The table below gives the ionisation energy, electron affinity and minimum direct gap of 12 films that contain tellurium. All values come from r2SCAN calculations carried out in VASP 6.6.1. All structures enter these calculations after a prior relaxation with PBE.

| crystal | crystal structure | film | ionisation energy (eV) | electron affinity (eV) | minimum direct gap (eV) |
|---|---|---|---|---|---|
| InTe(100) | I4/mcm | 12.9 Å | 5.16 | 4.583 | 0.6 |
| AgSbTe2(11-20) | R-3m | 8.7 Å | 4.39 | 3.973 | 0.7 |
| Na2Ag4Te3(110) | – | 8 Å, Ag at the surface | 5.48 | 4.885 | 0.7 |
| In2TeC(11-20) | R3m | 8.0 Å | 5.02 | 4.225 | 0.9 |
| Pb3TeSe2(010) | C2/m | 13.4 Å | 4.91 | 3.927 | 1.0 |
| Ge2SnTeSe2(11-20) | P3m1 | 8.3 Å | 5.02 | 4.062 | 1.1 |
| Ge2TeS(010) | Cm | 6.0 Å | 5.16 | 4.220 | 1.2 |
| HfGeTe4(110) | Cmc2_1 | 3.8 Å | 5.24 | 3.763 | 1.5 |
| Cd5Te4S(11-20) | R3m | 9.2 Å | 5.69 | 3.939 | 1.8 |
| CdTe(11-20) | wurtzite | 11.6 Å | 5.65 | 3.816 | 1.8 |
| BeTe(11-20) | wurtzite | 16.0 Å | 5.47 | 2.889 | 2.6 |
| MgTe(10-10) | wurtzite | 12.0 Å | 6.10 | 3.101 | 3.0 |

The table shows a general tendency for the ionisation energy to rise as the minimum direct gap rises. Compare Pb3TeSe2(010) with InTe(100). The minimum direct gap of Pb3TeSe2(010) is larger (1.0 eV against 0.6 eV), while its ionisation energy is lower (4.91 eV against 5.16 eV). Among these crystals, MgTe(10-10) has the highest ionisation energy, 6.10 eV, and AgSbTe2(11-20) the lowest, 4.39 eV.